Longitudinal speed of sound and Debye temperature of crystals that contain magnesium

I ran rigid-ion Morse calculations in LAMMPS for 11 crystals that contain magnesium. The table gives the resulting longitudinal speed of sound and Debye temperature for each of them.

| crystal | longitudinal speed of sound (km/s) | elastic Debye temperature (K) |
|---|---|---|
| Mg2NiO3 (Immm) | 8.33 | 752.7 |
| Mg2ZrTi3O10 (Cm) | 8.29 | 632.5 |
| Mg4Zn3O7 (C2/m) | 7.86 | 711.7 |
| CaMgCr4O8 (F-43m) | 7.48 | 491.9 |
| MgGeSnO5 (Amm2) | 7.26 | 559.8 |
| MgZn4O5 (C2/m) | 7.09 | 645.8 |
| Mg2Zn2SiSnO8 (C2/m) | 6.95 | 549.9 |
| Mg2Zn2SiSnO8 (Imm2) | 6.59 | 489.2 |
| Mg3ZnSn2O8 (Pm) | 6.33 | 485.4 |
| MgTiO3 (C2/c) | 6.17 | 506.3 |
| MgGe2O5 (P-1) | 5.99 | 536.5 |

Of all entries, Mg2NiO3 has the highest longitudinal speed of sound, at 8.33 km/s, and MgGe2O5 the lowest, at 5.99 km/s. On the whole, longitudinal speed of sound rises with Debye temperature in this table, though not in every case. Compare Mg2Zn2SiSnO8 (C2/m) with CaMgCr4O8: with Debye temperature values of 549.9 K and 491.9 K, the Debye temperature of Mg2Zn2SiSnO8 (C2/m) is higher. Its longitudinal speed of sound, however, is lower, at 6.95 km/s against 7.48 km/s.